For 6 crystals that contain hafnium, the Grüneisen parameter, shear modulus and Poisson's ratio were obtained from PBEsol calculations carried out in VASP, and the results are compiled below.

| crystal | structure | Grüneisen parameter at 300 K | shear modulus (GPa) | Poisson's ratio |
|---|---|---|---|---|
| HfTi2B6 | R-3m | 1.316 | 260 | 0.13 |
| HfTi3N4 | Pm-3m | 1.829 | 191 | 0.23 |
| ZrHfNi4Si4 | Cmmm | 1.739 | 88 | 0.30 |
| Zr3HfNi4Sn4 | P-43m | 1.563 | 81 | 0.25 |
| HfBe | CsCl type | 1.226 | 73 | 0.26 |
| HfSe2 | P2_1/c | 0.617 | 35 | 0.25 |

- Crystals with a higher shear modulus tend to show a larger Grüneisen parameter as well.
- This tendency is not followed by HfTi2B6 and ZrHfNi4Si4. Although the shear modulus of HfTi2B6 is higher (260 GPa against 88 GPa), its Grüneisen parameter of 1.316 is smaller than the 1.739 of ZrHfNi4Si4.
- With 1.829, the Grüneisen parameter of HfTi3N4 is the largest in the set. The smallest Grüneisen parameter, 0.617, is calculated for HfSe2.